Calculated formation energy, mean nearest-neighbour distance and density of crystals that contain nitrogen

Here are the formation energy, mean nearest-neighbour distance and density I calculated for 9 crystals that contain nitrogen, using PET-OMAD-S as implemented in UPET.

```
crystal            formation energy (eV/atom)  mean nearest-neighbour distance (Å)  density (g/cm³)
ZrHfN2 (I4_1/amd)                       -1.96                               2.2382             10.7
Zr3Ti2N5 (R-3m)                         -1.93                               2.1994              6.8
Zr2Ti3N5 (C2/m)                         -1.92                               2.1267              6.4
Sc7InN8 (Cmmm)                          -1.80                               2.2149              5.0
Ti2N (R-3m)                             -1.46                               2.0580              5.0
TaN (P-62m)                             -1.33                               2.0800             14.4
Al3GaIn2N6 (P31m)                       -0.79                               1.9408              5.3
TaWCN (Cm)                              -0.70                               2.1696             15.4
Ge2SnN4 (P2_1/m)                        -0.03                               1.8652              5.5
```

ZrHfN2 comes out with the largest mean nearest-neighbour distance in the table (2.2382 Å), and Ge2SnN4 with the smallest mean nearest-neighbour distance (1.8652 Å). The mean nearest-neighbour distance and the formation energy broadly run against each other here, so that a larger mean nearest-neighbour distance usually comes with a lower formation energy. An example that does not follow the pattern is TaWCN, whose mean nearest-neighbour distance of 2.1696 Å exceeds the 2.0580 Å of Ti2N, while the formation energy of TaWCN (-0.70 eV/atom) is higher than that of Ti2N (-1.46 eV/atom).